### Computed mean nearest-neighbour distance and density of elemental crystals

For 12 elemental crystals, PBEsol+SOC calculations in VASP yield the mean nearest-neighbour distance and density shown in the table.

<table>
<tr><th>crystal</th><th>mean nearest-neighbour distance (Å)</th><th>density (g/cm³)</th></tr>
<tr><td>Li (bcc)</td><td>2.9842</td><td>0.563</td></tr>
<tr><td>Na (bcc)</td><td>3.6116</td><td>1.053</td></tr>
<tr><td>Mg (bcc)</td><td>3.0764</td><td>1.801</td></tr>
<tr><td>Si (diamond)</td><td>2.3535</td><td>2.324</td></tr>
<tr><td>C (diamond)</td><td>1.5401</td><td>3.546</td></tr>
<tr><td>Ti (hcp)</td><td>2.8389</td><td>4.763</td></tr>
<tr><td>Zr (hcp)</td><td>3.1510</td><td>6.743</td></tr>
<tr><td>Sn (I4_1/amd)</td><td>3.0128</td><td>7.311</td></tr>
<tr><td>Cu (fcc)</td><td>2.5230</td><td>9.291</td></tr>
<tr><td>Ru (hcp)</td><td>2.6302</td><td>12.599</td></tr>
<tr><td>Hf (bcc)</td><td>3.0147</td><td>14.053</td></tr>
<tr><td>W (bcc)</td><td>2.7238</td><td>19.623</td></tr>
</table>

The mean nearest-neighbour distance ranges from 1.5401 Å for C up to 3.6116 Å for Na. We see no clear trend linking the density to the mean nearest-neighbour distance in these data.